Below you'll find 16 crystals of space group P4/mmm that contain fluorine with their densities. These are calculated values. The method was PBE, run in VASP. The mean atomic mass column comes straight from the formula, not from any calculation. The volumes here are from PBE, which usually gives them slightly larger than measured. The densities will be slightly low.

\begin{tabular}{lrr}
\hline
crystal & density (g/cm³) & mean atomic mass (u) \\
\hline
Hf3Ta2F & 13.5 & 153 \\
Lu3Hf2F & 10.8 & 150 \\
Tl2F & 5.4 & 143 \\
ScTa3F & 11.9 & 121 \\
TaSe2F & 5.8 & 89 \\
HgPtSeF3 & 9.2 & 89 \\
HoHgF4 & 9.1 & 74 \\
As3F & 6.1 & 61 \\
BaCaF4 & 4.1 & 42 \\
TiCl2F & 2.7 & 34 \\
Si3F & 3.0 & 26 \\
ScF5 & 2.8 & 23 \\
Sc2B5F & 2.9 & 20 \\
LiAlF4 & 2.3 & 18 \\
BF & 3.0 & 15 \\
Na6H5F & 1.6 & 13 \\
\hline
\end{tabular}

Hf3Ta2F has the highest density in the table, at 13.5 g/cm³. Na6H5F has the lowest, at 1.6 g/cm³. Crystals with a higher density mostly have a higher mean atomic mass as well. It is a tendency, not a strict rule. BF is one case that doesn't fit. Its density of 3.0 g/cm³ is higher than the 2.7 g/cm³ of TiCl2F. Its mean atomic mass of 15 u is lower than the 34 u of TiCl2F. The atoms of TiCl2F are heavier than those of BF. Even so, TiCl2F is less dense. Each atom in TiCl2F has 21.40 Å³ of space, against 8.11 Å³ in BF. Since density is mean atomic mass divided by volume per atom, the extra room outweighs the extra mass. Another exception is HoHgF4 compared with Tl2F. HoHgF4 has the higher density, at 9.1 g/cm³ against 5.4 g/cm³. Its mean atomic mass is nonetheless lower, at 74 u against 143 u for Tl2F. Why is Tl2F less dense than HoHgF4, although its atoms are heavier? The volume per atom explains it fully. For Tl2F it is 43.92 Å³, and for HoHgF4 it is 13.46 Å³. Density is mean atomic mass over volume per atom, so the larger volume more than offsets the larger mass.